Calculated Fermi velocity, lattice parameter a and formation energy of crystals of the CsCl type

This table collects the Fermi velocity, lattice parameter a and formation energy of 11 crystals of the CsCl type. Each value was calculated in GPAW with SCAN.

```
crystal  mean Fermi velocity (×10⁵ m/s)  a (Å)  formation energy (eV/atom)
FeRh                               3.26  2.990                       -0.29
FePd                               3.49  3.032                       -0.10
TaRu                               3.52  3.141                       -0.35
FePt                               3.77  3.029                       -0.29
ZrHf                               3.99  3.528                        0.14
AlIr                               4.71  2.969                       -1.19
GaRu                               5.18  2.986                       -0.35
AlRh                               5.39  2.969                       -1.30
AlRu                               5.90  2.972                       -0.84
FeCo                               6.02  2.837                       -0.26
WMo                                6.92  3.145                       -0.01
```

With 0.14 eV/atom, the formation energy of ZrHf is the highest in the table. That of AlRh, -1.30 eV/atom, is the lowest. The lattice parameter a and the formation energy tend to rise together: where the lattice parameter a is larger, the formation energy is mostly higher too. The trend does not hold for TaRu and FeCo. Although the lattice parameter a of TaRu is larger, at 3.141 Å compared with 2.837 Å, its formation energy is lower: -0.35 eV/atom against -0.26 eV/atom. With a lattice parameter a of 2.990 Å for FeRh and 2.969 Å for AlRh, the two crystals are almost equal in this respect. Their formation energy, however, is -0.29 eV/atom and -1.30 eV/atom. The mean formation energy is -1.11 eV/atom among the 3 crystals that contain aluminium and -0.19 eV/atom among the others.